The 8 crystals that contain carbon in the table below were calculated with PET-MAD-S 1.6 in UPET, and for each we give the elastic constant C44 and shear modulus.

| crystal | structure | C44 (GPa) | shear modulus (GPa) |
|---|---|---|---|
| Hf3C2N | I4/mmm | 147.1 | 171.5 |
| Sc2CN | P4/mmm | 135.8 | 120.7 |
| HfTi3C4 | P4/mmm | 160.7 | 174.4 |
| SiC | R-3m | 97.7 | 143.0 |
| Si6SnC | R3m | 51.9 | 56.2 |
| HfTiCN | P3m1 | 100.5 | 140.7 |
| NbV2Mo2C5 | I4/mmm | 100.7 | 137.7 |
| CsY2AsC | P4mm | 7.0 | 16.0 |

- At the top end of the shear modulus values sits HfTi3C4 with 174.4 GPa. At the bottom end is CsY2AsC with 16.0 GPa.
- As a rule, though not a strict one, the elastic constant C44 increases along with the shear modulus.
- The trend does not hold for SiC and Sc2CN. Although the shear modulus of SiC is higher (143.0 GPa versus 120.7 GPa), its elastic constant C44 (97.7 GPa) is lower than that of Sc2CN (135.8 GPa).